Crystals that contain boron: volume per atom, density and minimum direct gap

I calculated the volume per atom, density and minimum direct gap of 13 crystals that contain boron with rVV10 in Quantum ESPRESSO, and the table below lists the results.

| crystal | volume per atom (Å³) | density (g/cm³) | minimum direct gap (eV) |
|---|---|---|---|
| AlBP2 (P-6m2) | 21.873 | 1.9 | 1.03 |
| BP (Fmm2) | 16.993 | 2.0 | 0.87 |
| BP (P-6m2) | 16.663 | 2.1 | 0.84 |
| AlB2PN2 (Cm) | 13.734 | 2.2 | 1.65 |
| BN (P6_3/mmc) | 9.144 | 2.3 | 3.58 |
| BN (Fmm2) | 9.142 | 2.3 | 4.53 |
| BN (P-6m2) | 9.068 | 2.3 | 4.43 |
| BN (R3m) | 9.052 | 2.3 | 4.70 |
| AlB2N3 (Fmm2) | 10.469 | 2.4 | 3.63 |
| BP (R-3m) | 12.013 | 2.9 | 2.52 |
| GaB2PN2 (Cm) | 13.794 | 3.0 | 1.68 |
| BN (wurtzite) | 6.059 | 3.4 | 8.24 |
| InB2PN2 (Cm) | 14.792 | 3.7 | 1.57 |

BN (wurtzite) has the largest minimum direct gap in the table (8.24 eV), and BP (P-6m2) has the smallest minimum direct gap (0.84 eV). Where the volume per atom is larger, the minimum direct gap is usually smaller. The rule is not strict. Compare AlBP2 and BP (P-6m2). The volume per atom of AlBP2 is larger (21.873 Å³ against 16.663 Å³), and still its minimum direct gap is larger (1.03 eV against 0.84 eV). The series AlB2PN2 1.65 eV, GaB2PN2 1.68 eV, InB2PN2 1.57 eV gives no steady trend in the minimum direct gap down the group. Taking only the 7 crystals that contain phosphorus, I get a mean minimum direct gap of 1.45 eV. The others give 4.85 eV. These calculations don't tell me whether all of these crystals can actually be made. Some exist only on paper.